**Longitudinal speed of sound and minimum optical phonon frequency for a set of crystals that contain tungsten**

Below, 12 crystals that contain tungsten are compared by their longitudinal speed of sound and minimum optical phonon frequency. Every entry is a calculated result, obtained with PBEsol in the unnamed plane-wave code.

| crystal | structure | longitudinal speed of sound (km/s) | min. optical phonon at Γ (cm⁻¹) |
|---|---|---|---|
| NbW2Si6 | Fmmm | 7.23 | 129.8 |
| TiAl10W | P312 | 6.81 | 125.2 |
| TiWO5 | Pmn2_1 | 6.28 | 23.5 |
| Ti5Ru4W | P4/mmm | 6.23 | 63.6 |
| Ta2WN3 | P-62m | 6.00 | 147.8 |
| NbWMo2 | F-43m | 5.88 | 188.6 |
| Nb3Al2W3 | R32 | 5.51 | 77.4 |
| WSnO5 | Cm | 5.50 | 55.2 |
| TaNbW2 | Cmm2 | 4.84 | 89.7 |
| ZrWSi | P3m1 | 4.66 | 132.1 |
| TiTaW2 | Cmm2 | 4.61 | 77.5 |
| Ti2TaW | F-43m | 4.61 | 114.9 |

The minimum optical phonon frequency ranges from 23.5 cm⁻¹ for TiWO5 to 188.6 cm⁻¹ for NbWMo2. No clear trend connects the minimum optical phonon frequency with the longitudinal speed of sound here. With minimum optical phonon frequencies of 129.8 cm⁻¹ and 132.1 cm⁻¹, NbW2Si6 and ZrWSi are close in minimum optical phonon frequency. In longitudinal speed of sound they are far apart, at 7.23 km/s and 4.66 km/s.